### Results for films with (11-20) faces: density of states near the Fermi level and mean nearest-neighbour distance

The values in the table come from r2SCAN+rVV10 calculations in the unnamed plane-wave code and give the density of states near the Fermi level and mean nearest-neighbour distance of 11 films with (11-20) faces.

```
crystal         crystal structure   film  DOS within 0.2 eV of the Fermi level (states/eV per atom)  mean nearest-neighbour distance (Å)
LaI(11-20)              NiAs type  8.0 Å                                                      0.830                                 3.25
ThAl2(11-20)               P6/mmm  8.8 Å                                                      0.744                                 2.80
InCu2Sb(11-20)              P-6m2  8.4 Å                                                      0.479                                 2.56
CoPtSi4(11-20)               R-3m  3.9 Å                                                      0.427                                 2.32
NbN(11-20)                WC type  8.8 Å                                                      0.516                                 2.15
TaWC(11-20)                  P3m1  4.6 Å                                                      0.732                                 2.08
MoGeO2(11-20)                R-3m  5.6 Å                                                      0.261                                 2.02
WMoN2(11-20)                 P3m1  8.7 Å                                                      0.521                                 1.98
LiNiSO(11-20)                P3m1  7.5 Å                                                      0.457                                 1.94
WSiC2(11-20)                 P3m1  6.2 Å                                                      0.254                                 1.88
LiOsO3(11-20)                R-3c  7.6 Å                                                      0.352                                 1.85
```

The density of states near the Fermi level ranges from 0.254 states/eV per atom for WSiC2(11-20) to 0.830 states/eV per atom for LaI(11-20). The table shows a general tendency for the mean nearest-neighbour distance to increase along with the density of states near the Fermi level, although not in every case. The tendency does not hold for WMoN2(11-20) and CoPtSi4(11-20). With 0.521 states/eV per atom against 0.427 states/eV per atom, WMoN2(11-20) has the higher density of states near the Fermi level, yet its mean nearest-neighbour distance is smaller: 1.98 Å against 2.32 Å. Splitting the table, we find a mean density of states near the Fermi level of 0.357 states/eV per atom for the 3 crystals that contain oxygen and of 0.563 states/eV per atom for the rest.